Calculated values of mean nearest-neighbour distance and maximum zone-centre phonon frequency without LO shift for 17 crystals that contain silver follow. Method: r2SCAN. Program: the unnamed code. Unlike the other columns, the mean atomic mass comes from the formula alone.

```
crystal	mean nearest-neighbour distance (Å)	max. phonon at Γ, no LO shift (cm⁻¹)	mean atomic mass (u)
Cs5AgTe3 (P-62m)	3.36	121	128.4
AgSn3 (P-3m1)	3.09	113	116.0
Nb3Ag (Cu3Au type)	2.93	220	96.6
Ta3Ag (Cu3Au type)	2.93	193	162.7
ZnCd2Ag (Heusler)	2.87	128	99.5
LiAg3 (Cu3Au type)	2.86	294	82.6
InAg (C2/m)	2.85	155	111.3
BaZrAg2Te4 (Cmm2)	2.84	238	119.3
GaAgHg2Te4 (I-42m)	2.71	192	136.1
Ag2RhIr (P3m1)	2.70	221	127.7
TlAgSe2 (I-42d)	2.65	175	117.5
InAgSe2 (I-42d)	2.62	207	95.2
GaCd2AgSe4 (I-42m)	2.51	236	89.8
AgGaS2 (R-3m)	2.38	402	60.4
Mg2GaAgS4 (I-42m)	2.36	356	44.3
TaAgS3 (R3c)	2.35	461	77.0
CaAg2O2 (I4_1/amd)	2.13	559	57.6
```

The maximum zone-centre phonon frequency without LO shift mostly falls as the mean nearest-neighbour distance rises, being lower in crystals whose mean nearest-neighbour distance is larger. Against this, LiAg3 has a larger mean nearest-neighbour distance than TlAgSe2 (2.86 Å against 2.65 Å) but a higher maximum zone-centre phonon frequency without LO shift (294 cm⁻¹ against 175 cm⁻¹).